### Crystals of space group Cmmm: Young's modulus, Poisson's ratio, transverse speed of sound and mean nearest-neighbour distance

The table below holds calculated values of Young's modulus, Poisson's ratio, transverse speed of sound and mean nearest-neighbour distance for 18 crystals of space group Cmmm. All of them come from MACE-MPA-0 runs in MACE.

```
crystal,Young's modulus (GPa),Poisson's ratio,transverse speed of sound (km/s),mean nearest-neighbour distance (Å)
HfSiGe2O8,336.4,0.25,4.487,1.8759
WMoO6,229.6,0.25,4.282,1.9252
LuTaO4,218.9,0.30,3.064,2.0265
YAl3N4,340.3,0.24,5.444,2.0947
Ba2SrHf2TiO9,243.8,0.25,3.683,2.1911
SrCaZr2O6,215.9,0.26,4.230,2.2037
Ba2CaNb3O9,158.2,0.34,3.170,2.2135
BaSr2Sn3O9,209.0,0.25,3.631,2.2228
Mn3Co2IrGe6,192.9,0.27,3.002,2.4708
Fe3Co4Pt,187.1,0.35,2.613,2.4749
CoNiCu2,178.0,0.31,2.768,2.4884
MnFe2Ni9,259.9,0.29,3.437,2.4901
CoCu2Pt,166.6,0.33,2.259,2.6018
NbAl6Mo,233.6,0.24,4.412,2.6591
Mn3Zn2Au,127.7,0.29,2.309,2.6848
ZrV,63.1,0.39,1.876,2.8083
SnPb3Se4,55.0,0.29,1.694,3.0770
Ba3Ni,12.7,0.33,1.104,3.1055
```

The mean nearest-neighbour distance and the transverse speed of sound largely move in opposite directions. Compare NbAl6Mo with LuTaO4: NbAl6Mo has the larger mean nearest-neighbour distance (2.6591 Å versus 2.0265 Å) but the higher transverse speed of sound (4.412 km/s versus 3.064 km/s).

The calculations do not establish that all of these crystals can be made. Some of them are purely theoretical.